In this exercise we look at 15 crystals that contain titanium. For each one, the formation energy and phonon-limited resistivity at 300 K were calculated with r2SCAN, using the unnamed plane-wave code.

| crystal | formation energy (eV/atom) | resistivity from phonons at 300 K (μΩ cm) |
|---|---|---|
| ScTiN2 (R-3m) | -2.0787 | 15.1 |
| HfTi3CN3 (Pm-3m) | -1.7305 | 17.6 |
| ZrTiC2 (P4/mmm) | -0.9526 | 25.9 |
| Zr2TiSi2 (P4/mbm) | -0.8988 | 48.1 |
| Ti2GaC (P6_3/mmc) | -0.8885 | 14.3 |
| Ti4AlInC2 (P-6m2) | -0.8259 | 11.9 |
| TiNb2Si2 (P4/mbm) | -0.8236 | 27.9 |
| Ti3Ta3Si4 (Amm2) | -0.7738 | 23.7 |
| TiMoSi (Fmmm) | -0.5759 | 50.7 |
| TiNb2Si6 (C222) | -0.5423 | 16.2 |
| TiNbSi3Ge (C2) | -0.4760 | 12.6 |
| TiMoSi4 (C2/m) | -0.4128 | 15.0 |
| TiTaMo2 (P4mm) | -0.0833 | 18.4 |
| Ti3W5 (Im-3m) | 0.0389 | 18.2 |
| TiAg (P-3m1) | 0.0588 | 110.8 |

Plotting phonon-limited resistivity at 300 K against formation energy for this table would show a scatter without a clear trend. Reading down the formation energy column, TiAg has the highest value at 0.0588 eV/atom, and ScTiN2 has the lowest at -2.0787 eV/atom.